## Band gap and mean nearest-neighbour distance across crystals of space group Cmmm that contain oxygen

Below are 21 crystals of space group Cmmm that contain oxygen. For each, band gap and mean nearest-neighbour distance were computed with r2SCAN in the unnamed plane-wave code.

```
crystal,band gap (eV),mean nearest-neighbour distance (Å)
NbVO4,0.00,1.9865
NaLaHf2O6,3.52,2.1686
HfNbO4,0.00,2.0549
Ba2SrSn3O9,1.76,2.2167
SrCaHf2O6,4.27,2.1656
ZrSn2Pb3O9,3.15,2.1732
LuMoO4,0.35,1.9891
TiSi2SnO8,2.31,1.8256
BaCo2O3,0.00,1.9871
RhIrO4,0.00,1.9508
HfSiO4,2.42,1.8437
VIrO4,0.00,1.9307
BaNi3O4,0.00,1.9731
BaSrO4,3.07,1.8704
TaNb3O8,0.00,1.9960
TiNbRu2O8,0.00,1.9736
Mg7ZnO8,4.74,2.0945
ZrSi3O8,3.54,1.8094
BaCu3O4,0.48,2.0288
TaNbO5,1.75,1.9067
VInO4,0.93,1.9040
```

In this table the mean nearest-neighbour distance neither rises nor falls with the band gap in any clear way. These calculations do not show whether all of these crystals can be made. Some exist only on paper.